# Gap between filled and empty levels and defect formation energy of point defects in crystals that contain oxygen, calculated values

The table below gives the gap between filled and empty levels and defect formation energy of 15 point defects in crystals that contain oxygen, all calculated with PBEsol in Quantum ESPRESSO.

```
crystal     crystal structure                                                                               defect  gap between filled and empty levels (eV)  defect formation energy (eV)
TiO2                 P4_2/mnm                                                          O vacancy, cell of 23 atoms                                     0.000                          4.87
LaAgSO                 P4/nmm                                                   Ag-on-S antisite, cell of 32 atoms                                     0.000                          3.27
MgZnCdO3                 P3m1                                                    Li interstitial, cell of 37 atoms                                     0.000                         -1.25
CdO                 rock salt                                                    Cd interstitial, cell of 33 atoms                                     0.000                          6.16
Hf3TiO8                 I-42m                                                     H interstitial, cell of 25 atoms                                     0.016                          2.02
Na3CuO2                  Ibam                                          Na vacancy (11-fold site), cell of 23 atoms                                     0.060                          1.38
TiMnO3                    R3c                                                         Mn vacancy, cell of 39 atoms                                     0.142                          0.91
HfTiO4               P2_12_12                                  O vacancy (next to 1 Hf and 2 Ti), cell of 23 atoms                                     0.242                          6.05
La2O3                   P-3m1  O vacancy (6-fold site), +1.5% biaxial strain in the (0001) plane, cell of 29 atoms                                     0.276                          0.49
CsSbP2O8                  P-3                                                          P vacancy, cell of 35 atoms                                     0.945                         11.12
TiSnPb2O6                P4mm                                   Sn-on-Pb antisite (12-fold site), cell of 30 atoms                                     1.349                          0.26
KReO4                  I4_1/a                                                          O vacancy, cell of 23 atoms                                     1.903                          4.22
ScNbGe2O8                 I-4                                            O vacancy (site 2 of 2), cell of 23 atoms                                     1.937                          3.55
ZrTi2Pb3O9               Cmm2                                                  Zr-on-Ti antisite, cell of 30 atoms                                     2.235                         -0.53
La3Al3N2O6                 Cm                                    La-on-Al antisite (3-fold site), cell of 28 atoms                                     2.487                         -0.68
```

I see no clear link between the defect formation energy and the gap between filled and empty levels here. Of the crystals in the table, the P vacancy in CsSbP2O8 has the highest defect formation energy, 11.12 eV, and the Li interstitial in MgZnCdO3 the lowest defect formation energy, -1.25 eV. The defects are neutral, and their energies are for atoms exchanged with the pure elements.